**Lattice parameter c, mean nearest-neighbour distance and density in a set of crystals of space group I-42d that contain selenium**

For 8 crystals of space group I-42d that contain selenium, the lattice parameter c, mean nearest-neighbour distance and density were calculated with PET-OMat-S+D3(BJ), using UPET, and the results are collected in the following table.

```
crystal    c (Å)  mean nearest-neighbour distance (Å)  density (g/cm³)
LiInSe2  11.6849                                 2.53              4.5
NaInSe2  10.0455                                 2.66              4.2
SiSe2     9.1335                                 2.30              4.1
TlCuSe2  11.7229                                 2.48              7.0
Cd2SeS   11.9649                                 2.57              5.2
GaCuSe2  11.0736                                 2.41              5.6
InAgSe2  11.8141                                 2.62              5.7
KInSe2    8.8512                                 2.76              4.1
```

Along LiInSe2 4.5 g/cm³, NaInSe2 4.2 g/cm³, KInSe2 4.1 g/cm³, where one element descends its group, the density falls steadily. A tendency can be seen in the table: a higher density mostly comes with a larger lattice parameter c. An exception is TlCuSe2. Its density of 7.0 g/cm³ exceeds the 5.2 g/cm³ of Cd2SeS, but its lattice parameter c, 11.7229 Å, is smaller than that of Cd2SeS, 11.9649 Å.